Table of formation energy and minimum optical phonon frequency for crystals that contain lead

For each of 8 crystals that contain lead, the following table gives the formation energy and minimum optical phonon frequency as calculated with SevenNet-l3i5 in SevenNet.

\begin{tabular}{lrrr}
\hline
crystal & structure & formation energy (eV/atom) & min. optical phonon at Γ (cm⁻¹) \\
\hline
SrCaHfPbO6 & F-43m & -2.431 & -203.88 \\
Hf2SnPb3O9 & P4/mmm & -2.155 & -103.18 \\
HfRuPb2O6 & P4/mmm & -1.716 & -105.50 \\
Ti2Pb2N3F3 & Pmmm & -1.448 & -187.24 \\
ScTaPb2Se6 & Fm-3m & -0.651 & -90.69 \\
CdPb5Se2S4 & C2/m & -0.532 & -25.90 \\
SnPb4SeS4 & R3m & -0.518 & -30.13 \\
RhPb & P6/mmm & -0.102 & -36.80 \\
\hline
\end{tabular}

Among these crystals, CdPb5Se2S4 has the highest minimum optical phonon frequency, -25.90 cm⁻¹, and SrCaHfPbO6 the lowest minimum optical phonon frequency, -203.88 cm⁻¹. In most cases, a higher minimum optical phonon frequency goes together with a higher formation energy. This does not hold for Hf2SnPb3O9 compared with Ti2Pb2N3F3. With a higher minimum optical phonon frequency, -103.18 cm⁻¹ versus -187.24 cm⁻¹, Hf2SnPb3O9 nonetheless has a lower formation energy, -2.155 eV/atom versus -1.448 eV/atom. Likewise, CdPb5Se2S4 shows the higher minimum optical phonon frequency when compared with RhPb (-25.90 cm⁻¹ and -36.80 cm⁻¹, respectively), but its formation energy is lower (-0.532 eV/atom against -0.102 eV/atom).

In the table of phonon frequencies, imaginary modes are listed as negative values. Their presence shows that the structure, as given, is not stable.